## Crystals that contain oxygen compared by band gaps

We calculate the band gaps of 9 crystals that contain oxygen. We use PBEsol and run the calculations in GPAW. The table below shows the results. The geometries are those relaxed with PBE, not with the method used for the values. We list the mean atomic mass for comparison. It comes from the formula, not from the calculations.

| crystal | structure | mean atomic mass (u) | band gap (eV) |
|---|---|---|---|
| Li8SiGeO8 | Amm2 | 16 | 4.4 |
| Li3VO4 | Pmn2_1 | 17 | 3.9 |
| NbAlSi2O8 | I-4m2 | 25 | 3.0 |
| KLaTi2O6 | P4/mmm | 37 | 1.8 |
| Ti3GeS4O | P-6m2 | 40 | 0.0 |
| HfSi2PbO8 | I-4m2 | 47 | 1.1 |
| Sr2HfNbO6 | P4/mmm | 54 | 0.0 |
| CsNbO3 | P4mm | 55 | 1.5 |
| TiBiO3 | R3m | 61 | 0.0 |

Crystals with a larger band gap mostly have a lower mean atomic mass. Ti3GeS4O has a band gap of 0.0 eV and a mean atomic mass of 40 u. CsNbO3 has a larger band gap, 1.5 eV. Its mean atomic mass, 55 u, is nonetheless higher. This pair goes against the trend. The mean band gap is 0.6 eV for the 3 crystals that contain titanium and 2.3 eV for all others. As a rule, PBEsol underestimates band gaps compared with measurement.